Calculated densities of states near the Fermi level of crystals that contain antimony

Calculations with MS2, performed in VASP, provide the densities of states near the Fermi level of 10 crystals that contain antimony, which are shown in the table. The atomic positions and cell shapes were optimized in advance with another method, PBEsol. Unlike the other columns, the mean atomic mass is not calculated but is fixed by the chemical formula.

```
crystal            mean atomic mass (u)  DOS within 0.2 eV of the Fermi level (states/eV per atom)
Cd3SbP (Pmm2)                     97.99                                                       0.17
TaSbS5 (I4mm)                     66.14                                                       0.43
GaAu2Sb (Pmn2_1)                 146.36                                                       0.38
B4SbN3 (P3m1)                     25.88                                                       0.11
GaPd2Sb (Pmn2_1)                 101.08                                                       0.27
MnPd2Sb (Heusler)                 97.38                                                       0.37
Cu4SbAs (P4mm)                    75.14                                                       0.31
AlInSbN (P3m1)                    69.39                                                       0.20
SbO2 (I4_1/amd)                   51.25                                                       0.21
SbO2 (fluorite)                   51.25                                                       0.46
```

The mean atomic mass does not follow the density of states near the Fermi level in any evident way here. Of all the entries, B4SbN3 shows the lowest density of states near the Fermi level and SbO2 (fluorite) the highest, with values of 0.11 states/eV per atom and 0.46 states/eV per atom respectively.